The following table gives the band gaps of 14 crystals that contain antimony, as calculated in PySCF with B3PW91. The crystal structures had been relaxed with r2SCAN before these calculations were run. No calculation was needed for the mean atomic mass, since it follows from the formula.

```
crystal,mean atomic mass (u),band gap (eV)
AlGaIn2Sb4 (P-4m2),102,1.06
SrSbH (R3m),70,1.32
Ga4SbAs3 (P3m1),78,0.46
B2SbP (P-4m2),44,1.74
Ga4SbP3 (Amm2),62,1.14
AlInSbP (Pmm2),74,1.25
Al4SbAs3 (P3m1),57,1.68
Al4SbP3 (Amm2),40,1.45
In2SbAs (P3m1),107,0.00
Al2Ga2SbAs3 (P3m1),67,0.86
AlB3Sb4 (P-43m),68,1.01
Al3SbAsP (P3m1),51,1.56
Al3BiSbAs (P3m1),81,0.88
Al3BSb2As2 (Amm2),61,0.99
```

The band gap ranges from 0.00 eV for In2SbAs to 1.74 eV for B2SbP. The band gap and the mean atomic mass mostly move in opposite directions. A crystal with a larger band gap usually has a lower mean atomic mass. Compare AlGaIn2Sb4 and Al2Ga2SbAs3: the band gap is larger for AlGaIn2Sb4 (1.06 eV as opposed to 0.86 eV), yet the mean atomic mass of AlGaIn2Sb4 is higher, at 102 u against 67 u. Averaged over the 5 crystals that contain phosphorus, the band gap is 1.43 eV, compared with 0.92 eV for the rest.